## Calculated gap between filled and empty levels, change in volume per atom and distance to the site's neighbours of zinc-doped crystals that contain silicon

The table below gives the gap between filled and empty levels, change in volume per atom and distance to the site's neighbours of 10 zinc-doped crystals that contain silicon, calculated with PBEsol in VASP.

```
crystal	crystal structure	defect	gap between filled and empty levels (eV)	change in volume (%)	mean distance to neighbours (Å)
CdSiAs2	I-42d	Zn-doped, cell of 32 atoms	0.62	-1.22	2.5004
Mg2SiSnN4	I-4	Zn-doped, cell of 32 atoms	1.96	-0.54	2.0489
MgSiN2	R-3m	Zn-doped, cell of 28 atoms	3.88	0.24	2.1672
CaMgSi2O6	C2/c	Zn-doped, cell of 40 atoms	4.69	0.25	2.1001
MgSiO3	C2/c	Zn-doped, cell of 40 atoms	4.37	0.37	2.1139
NiRuSi2	P2_1	Zn-doped, −2% biaxial strain in the (001) plane, cell of 32 atoms	0.00	0.84	2.6420
IrSi	P2_13	Zn-doped, cell of 32 atoms	0.00	0.84	2.7362
NaGaSi2O6	C2/c	Zn-doped, cell of 40 atoms	0.00	0.95	2.0650
SiC	wurtzite	Zn-doped, cell of 36 atoms	0.00	1.13	2.0358
Co4Si3Ge	R3	Zn-doped, cell of 32 atoms	0.00	1.81	2.5914
```

There is a general tendency for the gap between filled and empty levels to be smaller where the change in volume per atom is larger. An exception can be seen in Zn-doped CaMgSi2O6, whose change in volume per atom (0.25 %) is larger than that of Zn-doped CdSiAs2 (-1.22 %), while its gap between filled and empty levels (4.69 eV) is larger than that of Zn-doped CdSiAs2 (0.62 eV). Likewise, Zn-doped MgSiO3 has a larger change in volume per atom than Zn-doped Mg2SiSnN4, at 0.37 % against -0.54 %, but a larger gap between filled and empty levels, at 4.37 eV against 1.96 eV. Taking separately the 4 crystals that contain magnesium, I find a mean gap between filled and empty levels of 3.73 eV, compared with 0.10 eV for the other crystals.